For 6 films with (101) faces, the table shows work function, mean nearest-neighbour distance and surface energy. These are results of LDA calculations run in VASP.

| crystal | crystal structure | film | work function (eV) | mean nearest-neighbour distance (Å) | surface energy (J/m²) |
|---|---|---|---|---|---|
| CuO(101) | P4_2/mmc | 7.5 Å | 5.7 | 1.8356 | 0.92 |
| NiCu(101) | P4/mmm | 8.0 Å | 5.4 | 2.4078 | 2.13 |
| Fe2B(101) | I4/mcm | 4.7 Å | 4.8 | 2.0245 | 3.52 |
| Ta2Ni(101) | I4/mcm | 7.5 Å | 4.6 | 2.4857 | 3.11 |
| Hf2Si(101) | I4/mcm | 4.0 Å | 3.9 | 2.6763 | 2.43 |
| Mg2Ni(101) | I4/mcm | 4.0 Å | 3.7 | 2.4278 | 1.18 |

- As a rule, though with exceptions, a crystal with a larger work function here has a smaller mean nearest-neighbour distance.
- One exception: NiCu(101) has a larger work function than Fe2B(101), 5.4 eV against 4.8 eV, but a larger mean nearest-neighbour distance, 2.4078 Å against 2.0245 Å.
- At the top of the range in mean nearest-neighbour distance stands Hf2Si(101), with 2.6763 Å. At the bottom stands CuO(101), with 1.8356 Å.